### Crystals that contain gallium: minimum direct gaps

Calculated with r2SCANh in the unnamed code, the minimum direct gaps of 7 crystals that contain gallium are collected in the table below. Structures used here come from an earlier relaxation with PBE. The mean atomic mass is not a calculated result but follows from the formula. These results do not show whether each crystal can be made. Some are known only on paper.

| crystal | structure | minimum direct gap (eV) | mean atomic mass (u) |
|---|---|---|---|
| GaPO4 | P3_121 | 6.2 | 27.4 |
| GaAlN2 | Cm | 4.0 | 31.2 |
| ScGaN2 | R-3m | 3.9 | 35.7 |
| YSc3GaN5 | R3m | 2.3 | 36.4 |
| GaInCu2O4 | P-3m1 | 2.3 | 47.0 |
| LuGaIn2O6 | R3 | 3.4 | 57.0 |
| GaInAs2 | P-4m2 | 0.5 | 83.6 |

Among these crystals, GaPO4 has the largest minimum direct gap, at 6.2 eV, while GaInAs2 has the smallest, at 0.5 eV. Where the minimum direct gap is larger, the mean atomic mass is usually lower.

With a minimum direct gap of 3.4 eV, LuGaIn2O6 exceeds YSc3GaN5 (2.3 eV) in this respect, yet the mean atomic mass of LuGaIn2O6, 57.0 u, is higher than that of YSc3GaN5, 36.4 u. Averaged over the 3 crystals that contain indium, the minimum direct gap comes to 2.1 eV. For the others the mean is 4.1 eV.